## Computed formation energy and density of states near the Fermi level for crystals of space group R-3m

The table lists the formation energy and density of states near the Fermi level of 19 crystals of space group R-3m, calculated with PBEsol in VASP. The mean atomic mass is not a calculated result but follows from the chemical formula.

```
crystal     formation energy (eV/atom)  DOS within 0.2 eV of the Fermi level (states/eV per atom)  mean atomic mass (u)
Bi2TeSe                         −0.149                                                      0.523                   156
HgPbSe2                         −0.298                                                      0.199                   141
SrHfSb2                         −0.752                                                      0.229                   127
PdSn                            −0.369                                                      0.552                   113
GaHgSe2                         −0.311                                                      0.188                   107
NaAg4Sb2                        −0.085                                                      0.285                   100
Hf5C2N3                         −1.650                                                      0.221                    96
Hf5B4N                          −0.781                                                      0.367                    95
GeSb2Se4                        −0.070                                                      0.321                    90
ZrHf2TaN4                       −1.764                                                      0.350                    86
LiAl2AuPd4                      −0.684                                                      0.377                    85
Cd2SeS                          −0.493                                                      0.231                    84
WB2                             −0.383                                                      0.295                    68
In2CO                            0.028                                                      0.192                    64
TaNb3C4                         −0.651                                                      0.358                    63
Al3Cu4                           0.007                                                      0.313                    48
Ni2PF                           −0.705                                                      0.373                    42
LiZn                            −0.090                                                      0.333                    36
MgAl7                            0.010                                                      0.380                    27
```

Of all entries, In2CO has the highest formation energy, at 0.028 eV/atom, and ZrHf2TaN4 the lowest formation energy, at −1.764 eV/atom. The table shows no clear relation between formation energy and mean atomic mass. The 3 crystals that contain nitrogen have a mean formation energy of −1.398 eV/atom, the others one of −0.312 eV/atom.